The values in the table are not measured but calculated: formation energies for 14 crystals of three elements, obtained with LDA in Quantum ESPRESSO 7.5. The mean atomic mass is taken from the formula, not computed in the calculations.

| crystal | mean atomic mass (u) | formation energy (eV/atom) |
|---|---|---|
| MoSeS (P-6m2) | 69.0 | −0.903 |
| K2ICl (C2/m) | 60.1 | −1.922 |
| AlAgTe2 (I-42d) | 97.5 | −0.279 |
| Cd2TeSe (R3m) | 107.8 | −0.419 |
| ZrNbO4 (P2_1) | 41.4 | −3.359 |
| GaSb2As3 (I-4m2) | 89.7 | 0.174 |
| Ga3AlAs4 (Cm) | 67.0 | −0.341 |
| MgZn5S6 (P3m1) | 45.3 | −0.988 |
| WMoO4 (Cmmm) | 57.3 | −2.316 |
| NaYF4 (R-3m) | 31.3 | −3.875 |
| MgSiO3 (Pnma) | 20.1 | −3.084 |
| CaHfS3 (P3m1) | 62.9 | −1.757 |
| GaSb3As4 (R3m) | 91.8 | 0.124 |
| InNi4Sb (P-6m2) | 78.6 | −0.121 |

- Crystals with a higher formation energy mostly have a higher mean atomic mass as well.
- Check GaSb2As3 and Cd2TeSe for yourself. GaSb2As3 has the higher formation energy (0.174 eV/atom, against −0.419 eV/atom for Cd2TeSe), yet its mean atomic mass (89.7 u) is lower than that of Cd2TeSe (107.8 u).
- The trend also fails for MgZn5S6 and K2ICl: MgZn5S6 has the higher formation energy of the two (−0.988 eV/atom against −1.922 eV/atom), but its mean atomic mass is lower, 45.3 u compared with 60.1 u for K2ICl.
- A mean formation energy of −2.920 eV/atom is found for the 3 crystals that contain oxygen, and one of −0.937 eV/atom for the rest.
- The formation energy ranges from −3.875 eV/atom for NaYF4 up to 0.174 eV/atom for GaSb2As3.